Electron mean free path at 300 K, volume per atom and Fermi velocity across crystals that contain copper

The table lists electron mean free path at 300 K, volume per atom and Fermi velocity for 7 crystals that contain copper, calculated with PBEsol in the unnamed code.

```
crystal           electron mean free path at 300 K (nm)  volume per atom (Å³)  mean Fermi velocity (×10⁵ m/s)
CuAu2 (I4/mmm)                                    29.27                15.151                            10.3
Ta2CuIr (I4/mmm)                                   4.51                15.072                             4.5
Nb2CuRu (I4/mmm)                                   3.20                14.909                             4.5
CuRuW2 (I4/mmm)                                    3.35                14.048                             3.4
Cu2PtRh (P4mm)                                     6.30                12.877                             2.9
AlCu3 (P4/mmm)                                    18.60                11.971                            10.0
AlNiCu (P3m1)                                     11.85                11.963                             4.9
```

The Fermi velocity varies without clear regard to the volume per atom. The volume per atom ranges from 11.963 Å³ for AlNiCu to 15.151 Å³ for CuAu2. Similar volume per atom does not mean similar Fermi velocity: AlCu3 and AlNiCu have 11.971 Å³ and 11.963 Å³, but 10.0 ×10⁵ m/s and 4.9 ×10⁵ m/s.